**Computed maximum atomic spin moment and maximum gap near the Fermi level: point defects in crystals that contain sodium**

For 12 point defects in crystals that contain sodium, maximum atomic spin moment and maximum gap near the Fermi level were calculated with PBEsol in VASP and are tabulated below. These calculations use structures relaxed with PBE.

| crystal | crystal structure | defect | max. spin moment of an atom (μB) | max. gap near the Fermi level (eV) |
|---|---|---|---|---|
| NaSb3F10 | P6_3 | Pb-doped, cell of 28 atoms | 0.279 | 3.71 |
| Na2SeO4 | Fddd | Na vacancy, cell of 27 atoms | 0.083 | 3.36 |
| Na2CO3 | C2/m | Al-doped, cell of 48 atoms | 0.102 | 3.35 |
| Na2BrCl | R-3m | Cl vacancy, cell of 27 atoms | 0.012 | 3.05 |
| NaH | I4/mmm | Sr-doped, +1% biaxial strain in the (001) plane, cell of 32 atoms | 0.118 | 2.86 |
| NaLiC2 | C2 | Ba-doped, cell of 24 atoms | 0.132 | 2.80 |
| NaBr | rock salt | Te-doped, cell of 32 atoms | 0.396 | 2.73 |
| CsNaH2O2 | Pm | Na vacancy, cell of 47 atoms | 0.201 | 2.69 |
| Na4Li2MnCl8 | I4/mmm | far pair of Br dopants, cell of 30 atoms | 4.445 | 2.36 |
| NaAgCl2 | P2/m | Ag vacancy (site 2 of 2), cell of 23 atoms | 0.219 | 2.33 |
| NaLiNbSbO6 | R3 | Mo-doped, cell of 40 atoms | 0.606 | 2.13 |
| Na2TaNbO6 | R3 | N-doped, cell of 30 atoms | 0.457 | 1.56 |

Where the maximum gap near the Fermi level is larger, the maximum atomic spin moment is usually smaller. An exception: Pb-doped NaSb3F10 has the larger maximum gap near the Fermi level (3.71 eV against 2.86 eV for Sr-doped NaH) but a larger maximum atomic spin moment (0.279 μB against 0.118 μB). The maximum gap near the Fermi level spans from 1.56 eV for N-doped Na2TaNbO6 to 3.71 eV for Pb-doped NaSb3F10.